# Summary of minimum direct gap and mean nearest-neighbour distance for crystals with the half-Heusler structure

The table below lists the minimum direct gap and mean nearest-neighbour distance of 7 crystals with the half-Heusler structure, calculated at the revPBE level with GPAW 26.7.0. The mean atomic mass is not a calculated result: it follows directly from the chemical formula.

```json
[
  {"crystal": "LiMgP", "mean atomic mass (u)": 20.74, "minimum direct gap (eV)": 2.4, "mean nearest-neighbour distance (Å)": 2.623},
  {"crystal": "LiZnP", "mean atomic mass (u)": 34.43, "minimum direct gap (eV)": 1.4, "mean nearest-neighbour distance (Å)": 2.515},
  {"crystal": "TiNiSi", "mean atomic mass (u)": 44.88, "minimum direct gap (eV)": 1.3, "mean nearest-neighbour distance (Å)": 2.427},
  {"crystal": "HfNiSn", "mean atomic mass (u)": 118.63, "minimum direct gap (eV)": 1.2, "mean nearest-neighbour distance (Å)": 2.663},
  {"crystal": "ZrNiSn", "mean atomic mass (u)": 89.54, "minimum direct gap (eV)": 0.9, "mean nearest-neighbour distance (Å)": 2.673},
  {"crystal": "LiZnAs", "mean atomic mass (u)": 49.08, "minimum direct gap (eV)": 0.5, "mean nearest-neighbour distance (Å)": 2.611},
  {"crystal": "YNiBi", "mean atomic mass (u)": 118.86, "minimum direct gap (eV)": 0.4, "mean nearest-neighbour distance (Å)": 2.826}
]
```

Crystals whose mean nearest-neighbour distance is larger mostly show a higher mean atomic mass as well. LiMgP and TiNiSi are an exception: the mean nearest-neighbour distance of LiMgP is larger (2.623 Å against 2.427 Å), but its mean atomic mass of 20.74 u is lower than that of TiNiSi (44.88 u). The mean nearest-neighbour distance ranges from 2.427 Å for TiNiSi to 2.826 Å for YNiBi.